# Calculated density of states near the Fermi level and degree of spin polarisation near the Fermi level for crystals of four elements

Below you'll find density of states near the Fermi level and degree of spin polarisation near the Fermi level for 7 crystals of four elements. These are calculated values (rSCAN, run in VASP). For the geometries, I used structures that had already been relaxed with PBEsol, a different method. The values for mean atomic mass follow from the formula alone and weren't calculated.

| crystal | structure | DOS within 0.2 eV of the Fermi level (states/eV per atom) | mean atomic mass (u) | degree of spin polarisation (%) |
|---|---|---|---|---|
| MnAl2RePb2 | P-4m2 | 0.29 | 118.25 | 24 |
| MnAl2ReSn2 | P-4m2 | 0.28 | 88.76 | 33 |
| La2AlRuO6 | P4/mmm | 0.17 | 50.19 | 87 |
| Y2Co2S3O3 | P-4m2 | 0.52 | 43.99 | 44 |
| V2InAgO6 | P4/mmm | 0.29 | 42.06 | 45 |
| ScV2AgO6 | P4/mmm | 0.31 | 35.07 | 96 |
| ScTiAl2O6 | P-3m1 | 0.16 | 24.28 | 100 |

The degree of spin polarisation near the Fermi level ranges from 24 % for MnAl2RePb2 up to 100 % for ScTiAl2O6. The mean atomic mass and the degree of spin polarisation near the Fermi level tend to move in opposite directions here. Where the mean atomic mass is higher, the degree of spin polarisation near the Fermi level is usually lower. La2AlRuO6 and Y2Co2S3O3 go against it. The mean atomic mass of La2AlRuO6 is higher than that of Y2Co2S3O3 (50.19 u and 43.99 u), but the degree of spin polarisation near the Fermi level of La2AlRuO6 is higher: 87 % compared with 44 %.